Calculations with rev-vdW-DF2 in VASP 6.6.1 were carried out for 20 crystals of two elements. The table gives the resulting density and mean nearest-neighbour distance. Mean atomic masses are included for reference. They follow from the formula and are not outputs of the calculations.

```json
[
  {"crystal": "SiC", "structure": "WC type", "density (g/cm³)": 3.65, "mean nearest-neighbour distance (Å)": 2.09, "mean atomic mass (u)": 20},
  {"crystal": "SF6", "structure": "Im-3m", "density (g/cm³)": 2.53, "mean nearest-neighbour distance (Å)": 1.59, "mean atomic mass (u)": 21},
  {"crystal": "MgSi2", "structure": "rutile", "density (g/cm³)": 1.85, "mean nearest-neighbour distance (Å)": 2.31, "mean atomic mass (u)": 27},
  {"crystal": "AlP", "structure": "zinc blende", "density (g/cm³)": 2.33, "mean nearest-neighbour distance (Å)": 2.38, "mean atomic mass (u)": 29},
  {"crystal": "ScN", "structure": "rock salt", "density (g/cm³)": 4.32, "mean nearest-neighbour distance (Å)": 2.25, "mean atomic mass (u)": 29},
  {"crystal": "TiAl3", "structure": "Pmmm", "density (g/cm³)": 3.30, "mean nearest-neighbour distance (Å)": 2.72, "mean atomic mass (u)": 32},
  {"crystal": "RuO4", "structure": "C2/c", "density (g/cm³)": 3.58, "mean nearest-neighbour distance (Å)": 1.70, "mean atomic mass (u)": 33},
  {"crystal": "CuO", "structure": "rock salt", "density (g/cm³)": 7.05, "mean nearest-neighbour distance (Å)": 2.11, "mean atomic mass (u)": 40},
  {"crystal": "HSe", "structure": "P4_12_12", "density (g/cm³)": 3.72, "mean nearest-neighbour distance (Å)": 1.51, "mean atomic mass (u)": 40},
  {"crystal": "Sb2S3", "structure": "R-3m", "density (g/cm³)": 4.65, "mean nearest-neighbour distance (Å)": 2.73, "mean atomic mass (u)": 68},
  {"crystal": "SbS", "structure": "P-3m1", "density (g/cm³)": 5.04, "mean nearest-neighbour distance (Å)": 2.76, "mean atomic mass (u)": 77},
  {"crystal": "CuPd", "structure": "CsCl type", "density (g/cm³)": 10.55, "mean nearest-neighbour distance (Å)": 2.59, "mean atomic mass (u)": 85},
  {"crystal": "Nb3Sb", "structure": "Pm-3n", "density (g/cm³)": 9.00, "mean nearest-neighbour distance (Å)": 2.72, "mean atomic mass (u)": 100},
  {"crystal": "InCd", "structure": "Cmmm", "density (g/cm³)": 7.68, "mean nearest-neighbour distance (Å)": 3.19, "mean atomic mass (u)": 114},
  {"crystal": "PbS", "structure": "zinc blende", "density (g/cm³)": 5.53, "mean nearest-neighbour distance (Å)": 2.86, "mean atomic mass (u)": 120},
  {"crystal": "LaIn3", "structure": "Cu3Au type", "density (g/cm³)": 7.44, "mean nearest-neighbour distance (Å)": 3.37, "mean atomic mass (u)": 121},
  {"crystal": "TeI2", "structure": "rutile", "density (g/cm³)": 4.48, "mean nearest-neighbour distance (Å)": 3.01, "mean atomic mass (u)": 127},
  {"crystal": "PtSn4", "structure": "Ccce", "density (g/cm³)": 9.20, "mean nearest-neighbour distance (Å)": 2.81, "mean atomic mass (u)": 134},
  {"crystal": "TlBr", "structure": "CsCl type", "density (g/cm³)": 7.54, "mean nearest-neighbour distance (Å)": 3.44, "mean atomic mass (u)": 142},
  {"crystal": "HgI2", "structure": "P4_2/nmc", "density (g/cm³)": 6.17, "mean nearest-neighbour distance (Å)": 2.85, "mean atomic mass (u)": 151}
]
```

Of the crystals in the table, CuPd has the highest density at 10.55 g/cm³, and MgSi2 the lowest at 1.85 g/cm³. There is a general tendency for the mean atomic mass to be higher in crystals with a higher density. The tendency does not hold for CuPd and HgI2: with 10.55 g/cm³ the density of CuPd is higher than the 6.17 g/cm³ of HgI2, while the mean atomic mass of CuPd, 85 u, is lower than that of HgI2, 151 u. In the case of HgI2 and CuPd, the heavier atoms of HgI2 are more than offset by its volume per atom of 40.748 Å³, compared with 13.379 Å³. As a result, HgI2 is the less dense of the two. Another exception is found for CuO and TeI2. Although CuO has the higher density, at 7.05 g/cm³ against 4.48 g/cm³, its mean atomic mass of 40 u is lower than the 127 u obtained for TeI2. The atoms of TeI2 occupy more room than those of CuO (47.172 Å³ against 9.362 Å³ per atom). This accounts for the lower density of TeI2, even though its atoms are heavier.